Crystals of four elements: maximum zone-centre phonon frequency without LO shift and mean nearest-neighbour distance

Calculations with PBE+D3(BJ) in SIESTA provide the maximum zone-centre phonon frequency without LO shift and mean nearest-neighbour distance of 19 crystals of four elements, which are given in the table below.

```
crystal       structure  max. phonon at Γ, no LO shift (cm⁻¹)  mean nearest-neighbour distance (Å)
GaInAsP             R3m                                   319                                 2.49
Ga2InSbAs2         P3m1                                   247                                 2.57
BaAuTeF          P4/nmm                                   233                                 2.79
MgZn6CdS8         P-42m                                   392                                 2.37
ZnCdHgSe3          P3m1                                   218                                 2.58
Mg2HgTe2Se         P3m1                                   304                                 2.70
Bi2Sb2Te5S         C2/m                                   171                                 3.04
MgZnSeS            P3m1                                   365                                 2.42
MgHgTeSe           Pmm2                                   290                                 2.67
GaIn4Sb3P2          R3m                                   331                                 2.64
ZnCdSeS            P3m1                                   300                                 2.47
GaInAsN      I2_12_12_1                                   497                                 2.21
AlGa3In2Sb6        P3m1                                   322                                 2.70
CdHgTeSe           Pmm2                                   181                                 2.72
HgPbTeSe            R3m                                   167                                 2.79
MgHgTeSe            R3m                                   262                                 2.67
AlInSbAs            R3m                                   353                                 2.57
HgPbTeSe           P3m1                                   166                                 2.81
Ga3InTeSe3         P3m1                                   298                                 2.56
```

The highest maximum zone-centre phonon frequency without LO shift is found for GaInAsN and the lowest for HgPbTeSe (P3m1). As the mean nearest-neighbour distance increases, the maximum zone-centre phonon frequency without LO shift mostly decreases. Not every pair follows this pattern. For AlGa3In2Sb6 the mean nearest-neighbour distance is 2.70 Å and for Ga2InSbAs2 it is 2.57 Å, so AlGa3In2Sb6 has the larger mean nearest-neighbour distance, yet the maximum zone-centre phonon frequency without LO shift of AlGa3In2Sb6, 322 cm⁻¹, is higher than the 247 cm⁻¹ of Ga2InSbAs2. The 9 crystals that contain tellurium have a mean maximum zone-centre phonon frequency without LO shift of 230 cm⁻¹, while the others have one of 334 cm⁻¹.